## Crystals of two elements, minimum direct gap and density

Calculated values of the minimum direct gap and density follow for 9 crystals of two elements. The method is revTPSS, and the program is VASP. The column of mean atomic mass is derived from the formula and is not a result of the calculations.

| crystal | structure | mean atomic mass (u) | minimum direct gap (eV) | density (g/cm³) |
|---|---|---|---|---|
| ZrO2 | Pnma | 41.1 | 4.412 | 3.182 |
| SiC | P3m1 | 20.0 | 2.693 | 3.222 |
| SnO2 | I4_1/amd | 50.2 | 2.034 | 5.997 |
| SnS2 | Fd-3m | 60.9 | 1.391 | 4.312 |
| CdTe | zinc blende | 120.0 | 0.888 | 5.661 |
| SnO2 | P4_2/mnm | 50.2 | 0.860 | 6.682 |
| PtS | P4_2/mmc | 113.6 | 0.543 | 10.163 |
| IrSb3 | Im-3 | 139.4 | 0.232 | 9.277 |
| SiGe3 | P6_3mc | 61.5 | 0.220 | 4.581 |

- In the table, ZrO2 has the largest minimum direct gap, at 4.412 eV, and SiGe3 has the smallest minimum direct gap, at 0.220 eV.
- Crystals with a larger minimum direct gap mostly have a lower mean atomic mass.
- Compare CdTe with SiGe3: the minimum direct gap is 0.888 eV and 0.220 eV, so CdTe has the larger minimum direct gap. The mean atomic mass of CdTe (120.0 u) is nevertheless higher than that of SiGe3 (61.5 u).
- For the 3 crystals that contain oxygen, the minimum direct gap averages 2.435 eV, compared with 0.995 eV for all others.